Volume per atom and maximum zone-centre phonon frequency without LO shift of crystals of four elements

Calculated volume per atom and maximum zone-centre phonon frequency without LO shift are given for 12 crystals of four elements. The calculations were done with SevenNet-l3i5 in SevenNet.

```json
[
  {"crystal": "Ba2TlPCl2", "structure": "P-6m2", "volume per atom (Å³)": 36.8, "max. phonon at Γ, no LO shift (cm⁻¹)": 252.4},
  {"crystal": "ScTaPb2S6", "structure": "C2/m", "volume per atom (Å³)": 23.2, "max. phonon at Γ, no LO shift (cm⁻¹)": 404.4},
  {"crystal": "WMoSi3Ge", "structure": "Amm2", "volume per atom (Å³)": 14.1, "max. phonon at Γ, no LO shift (cm⁻¹)": 455.0},
  {"crystal": "BaHfTi2O6", "structure": "R32", "volume per atom (Å³)": 12.5, "max. phonon at Γ, no LO shift (cm⁻¹)": 559.4},
  {"crystal": "YScAlN3", "structure": "Imm2", "volume per atom (Å³)": 11.8, "max. phonon at Γ, no LO shift (cm⁻¹)": 626.9},
  {"crystal": "SrPbSb4O12", "structure": "P-31m", "volume per atom (Å³)": 15.2, "max. phonon at Γ, no LO shift (cm⁻¹)": 645.0},
  {"crystal": "CsYMn2O6", "structure": "P-6m2", "volume per atom (Å³)": 13.7, "max. phonon at Γ, no LO shift (cm⁻¹)": 655.9},
  {"crystal": "La2MgTiO6", "structure": "P4/mmm", "volume per atom (Å³)": 12.2, "max. phonon at Γ, no LO shift (cm⁻¹)": 699.1},
  {"crystal": "LaAl2BiO6", "structure": "I-42m", "volume per atom (Å³)": 11.1, "max. phonon at Γ, no LO shift (cm⁻¹)": 716.8},
  {"crystal": "Sr3Ti2SnO9", "structure": "P4/mmm", "volume per atom (Å³)": 12.8, "max. phonon at Γ, no LO shift (cm⁻¹)": 760.5},
  {"crystal": "HfSi5SnC5", "structure": "P3m1", "volume per atom (Å³)": 13.2, "max. phonon at Γ, no LO shift (cm⁻¹)": 876.8},
  {"crystal": "Sc2TiAlO6", "structure": "Fm-3m", "volume per atom (Å³)": 10.6, "max. phonon at Γ, no LO shift (cm⁻¹)": 884.7}
]
```

At the top of the range in volume per atom stands Ba2TlPCl2, with 36.8 Å³. At the bottom stands Sc2TiAlO6, with 10.6 Å³. Crystals with a higher maximum zone-centre phonon frequency without LO shift mostly have a smaller volume per atom. This is a tendency, not a strict rule. Against this tendency, the volume per atom of HfSi5SnC5 (13.2 Å³) is larger than that of YScAlN3 (11.8 Å³), although HfSi5SnC5 has a higher maximum zone-centre phonon frequency without LO shift (876.8 cm⁻¹ against 626.9 cm⁻¹). CsYMn2O6 and BaHfTi2O6 form a further exception. Maximum zone-centre phonon frequency without LO shift: 655.9 cm⁻¹ for CsYMn2O6, 559.4 cm⁻¹ for BaHfTi2O6. So the higher maximum zone-centre phonon frequency without LO shift belongs to CsYMn2O6. Volume per atom: 13.7 Å³ for CsYMn2O6, 12.5 Å³ for BaHfTi2O6. Against the tendency, the volume per atom of CsYMn2O6 is larger. These results do not establish that all of the crystals can be made. Some exist only on paper.